This table collects the surface energy and mean nearest-neighbour distance of 20 films that contain aluminium. The values come from PET-OMAD-S calculations carried out in UPET 0.3.1.

| crystal | crystal structure | film | surface energy (J/m²) | mean nearest-neighbour distance (Å) |
|---|---|---|---|---|
| AlGaO3(110) | C2/m | 8.7 Å | 1.6 | 1.7933 |
| InAlN2(11-20) | R3m | 6.6 Å | 1.5 | 1.9016 |
| AlGa2N3(10-10) | P-3m1 | 7.7 Å | 3.1 | 1.9326 |
| YSc2AlN4(010) | Cm | 6.3 Å | 2.3 | 1.9704 |
| AlGa2P3(100) | I-4m2 | 3.9 Å | 0.8 | 2.2868 |
| Al2GaInP4(11-20) | R3m | 5.9 Å | 0.9 | 2.3591 |
| Al4SbP3(11-20) | R3m | 6.0 Å | 0.8 | 2.3804 |
| AlInP2(11-20) | R3m | 8.1 Å | 0.8 | 2.3864 |
| AlInS3(10-10) | P6_3/mmc | 13.5 Å | 0.4 | 2.3944 |
| GaAlAs2(11-20) | R3m | 10.0 Å | 0.7 | 2.4390 |
| Al2GaIn2As5(11-20) | R3m | 4.2 Å | 0.5 | 2.4684 |
| AlIn4P5(100) | I-4 | 9.3 Å | 1.0 | 2.4721 |
| AlGa2SbAs2(100) | Pmn2_1 | 6.2 Å | 0.6 | 2.4769 |
| Al2CoRu(110) | Heusler | 4.2 Å | 2.4 | 2.4787 |
| TaAlCo2(110) | P4/mmm | 5.9 Å | 2.4 | 2.4894 |
| AlGaIn2As4(010) | Cm | 6.3 Å | 0.6 | 2.4967 |
| Ti2AlSi3(010) | Amm2 | 5.4 Å | 2.2 | 2.5335 |
| Li9Al4(110) | P-1 | 8.7 Å | 0.9 | 2.6681 |
| Al2Cd(100) | I4/mmm | 7.6 Å | 0.8 | 2.8135 |
| BaAl4(100) | I4/mmm | 6.8 Å | 0.8 | 2.8211 |

The surface energy ranges from 0.4 J/m² for AlInS3(10-10) to 3.1 J/m² for AlGa2N3(10-10). No clear relation between surface energy and mean nearest-neighbour distance is apparent in this table.